# Table of degree of spin polarisation near the Fermi level and maximum atomic spin moment for crystals of two elements

In this experiment 6 crystals of two elements were calculated with BEEF-vdW in VASP 6.6.1, and their degree of spin polarisation near the Fermi level and maximum atomic spin moment are set out below. Structural relaxation preceded these calculations and was done with PBEsol. Unlike the other quantities, the mean atomic mass requires no calculation beyond the formula.

<table>
<tr><th>crystal</th><th>structure</th><th>mean atomic mass (u)</th><th>degree of spin polarisation (%)</th><th>max. spin moment of an atom (μB)</th></tr>
<tr><td>Fe3Co2</td><td>I4/mmm</td><td>57.1</td><td>63.20</td><td>2.71</td></tr>
<tr><td>Co3Pt2</td><td>P-3m1</td><td>113.4</td><td>41.34</td><td>1.83</td></tr>
<tr><td>FeRu7</td><td>Fm-3m</td><td>95.4</td><td>17.33</td><td>1.83</td></tr>
<tr><td>Co3Ni2</td><td>P-3m1</td><td>58.8</td><td>73.85</td><td>1.66</td></tr>
<tr><td>Co5Cu3</td><td>R-3m</td><td>60.7</td><td>74.66</td><td>1.64</td></tr>
<tr><td>InNi3</td><td>P6_3/mmc</td><td>72.7</td><td>42.87</td><td>0.17</td></tr>
</table>

The highest degree of spin polarisation near the Fermi level belongs to Co5Cu3 (74.66 %) and the lowest to FeRu7 (17.33 %). On the whole, the degree of spin polarisation near the Fermi level is lower where the mean atomic mass is higher. Co5Cu3 and Fe3Co2 do not fit the pattern. With 60.7 u, Co5Cu3 has a higher mean atomic mass than Fe3Co2 with 57.1 u, yet the degree of spin polarisation near the Fermi level of Co5Cu3 (74.66 %) is higher than that of Fe3Co2 (63.20 %).